Using SevenNet 0.13.0 with SevenNet-l3i5, longitudinal speed of sound and elastic constant C12 were calculated for 16 crystals of three elements. The table gives the results.

| crystal | longitudinal speed of sound (km/s) | C12 (GPa) |
|---|---|---|
| NaEuZn2 (P4/mmm) | 2.6 | 16.3 |
| BaTiTe3 (P6_3/mmc) | 2.8 | 38.6 |
| Ca3La3Pb2 (R-3m) | 2.9 | 24.2 |
| BaTiSb2 (I4/mmm) | 3.3 | 30.2 |
| GeSnTe2 (P4/mmm) | 3.7 | 50.3 |
| In2AsP (P-4m2) | 4.2 | 25.6 |
| Al2SbAs (R3m) | 4.7 | 38.0 |
| Ru8Si7Ge (R3) | 4.9 | 87.2 |
| Ti2MnIr (P4/mmm) | 4.9 | 160.2 |
| CaGaO (P4/nmm) | 5.2 | 54.0 |
| FeNiIr2 (P-6m2) | 5.2 | 284.3 |
| ScIn5N6 (R3) | 5.5 | 102.3 |
| Co2NiCu (I4/mmm) | 6.3 | 214.9 |
| TiNiSi (half-Heusler) | 7.1 | 155.3 |
| Ca3ZnO4 (P4/mmm) | 7.1 | 60.7 |
| Ca2Ti2O5 (P4/mmm) | 7.4 | 162.7 |

The longitudinal speed of sound ranges from 2.6 km/s for NaEuZn2 to 7.4 km/s for Ca2Ti2O5. Sorting by elastic constant C12 puts the crystals roughly, but not strictly, in order of rising longitudinal speed of sound.

Ti2MnIr and Ca3ZnO4 go against this: Ti2MnIr has the higher elastic constant C12 (160.2 GPa against 60.7 GPa), yet its longitudinal speed of sound is lower, 4.9 km/s against 7.1 km/s. Here too the tendency breaks down. With 284.3 GPa, FeNiIr2 has a higher elastic constant C12 than TiNiSi (155.3 GPa). Its longitudinal speed of sound of 5.2 km/s is nonetheless lower than the 7.1 km/s found for TiNiSi. Compare Ti2MnIr and Ca2Ti2O5. Their elastic constants C12 almost match (160.2 GPa, 162.7 GPa), while their longitudinal speeds of sound differ clearly (4.9 km/s, 7.4 km/s).